**Sheets that contain indium: effective hole mass, mean nearest-neighbour distance and minimum direct gap**

Using rev-vdW-DF2 in VASP, effective hole mass, mean nearest-neighbour distance and minimum direct gap were calculated for 8 sheets that contain indium, and the table gives the results.

```
crystal               form  hole mass (mₑ)  mean nearest-neighbour distance (Å)  minimum direct gap (eV)
GaInS2            2 layers             3.6                                2.450                     1.40
GaInSe2       single layer             3.4                                2.580                     1.52
AlIn2Se3      single layer             2.9                                2.513                     1.99
Ga3InSe4          2 layers             2.1                                2.500                     1.22
Ga3In3Te2Se4      2 layers             1.9                                2.589                     0.97
Al2InTlBr8    single layer             0.7                                2.632                     2.36
In2IBr        single layer             0.4                                3.114                     1.95
InBr              2 layers             0.2                                3.026                     1.69
```

Of the crystals in the table, In2IBr has the largest mean nearest-neighbour distance, 3.114 Å, and GaInS2 the smallest mean nearest-neighbour distance, 2.450 Å. In most cases, the mean nearest-neighbour distance is smaller where the effective hole mass is larger. GaInSe2 runs against this: its effective hole mass is larger than that of Ga3InSe4 (3.4 mₑ against 2.1 mₑ), yet its mean nearest-neighbour distance, 2.580 Å, is larger than the 2.500 Å of Ga3InSe4.